Table of defect formation energy and maximum atomic spin moment for boron vacancies

For 10 boron vacancies I have put together the defect formation energy and maximum atomic spin moment below. None of these numbers are measured. They come from PBE calculations run in VASP.

```
crystal	crystal structure	defect	defect formation energy (eV)	max. spin moment of an atom (μB)
BPO4	I-4	B vacancy, cell of 29 atoms	11.22	0.485
BaZnBO3F	P-6	B vacancy, cell of 27 atoms	9.21	0.355
AlBN2	R3m	B vacancy, cell of 27 atoms	5.71	0.349
BN	wurtzite	B vacancy, cell of 47 atoms	5.37	0.430
Ni23B6	Fm-3m	B vacancy, cell of 28 atoms	1.78	0.507
FeCoB2	Pmn2_1	B vacancy (site 2 of 2), cell of 31 atoms	1.40	1.942
Co23B6	Fm-3m	B vacancy, cell of 28 atoms	1.03	1.923
FeNiB2	Pmn2_1	B vacancy (next to 2 B, 3 Fe and 4 Ni), cell of 31 atoms	0.94	1.194
TiMn2B6	R-3m	B vacancy, cell of 35 atoms	0.90	2.165
Fe2WB3	Amm2	B vacancy (site 2 of 4), cell of 35 atoms	0.80	1.731
```

Of the crystals in the table, the B vacancy in BPO4 has the highest defect formation energy (11.22 eV) and the B vacancy in Fe2WB3 the lowest defect formation energy (0.80 eV). The maximum atomic spin moment and the defect formation energy mostly move in opposite directions here, with a larger maximum atomic spin moment usually meaning a lower defect formation energy.

The tendency does not hold for the B vacancy in BPO4 and the B vacancy in AlBN2. Although the B vacancy in BPO4 has a larger maximum atomic spin moment (0.485 μB against 0.349 μB), its defect formation energy (11.22 eV) is higher than that of the B vacancy in AlBN2 (5.71 eV). Among the 3 crystals that contain iron, the defect formation energy averages 1.05 eV, while the other crystals average 5.03 eV. All defects here are neutral. Their energies are for atoms exchanged with the pure elements.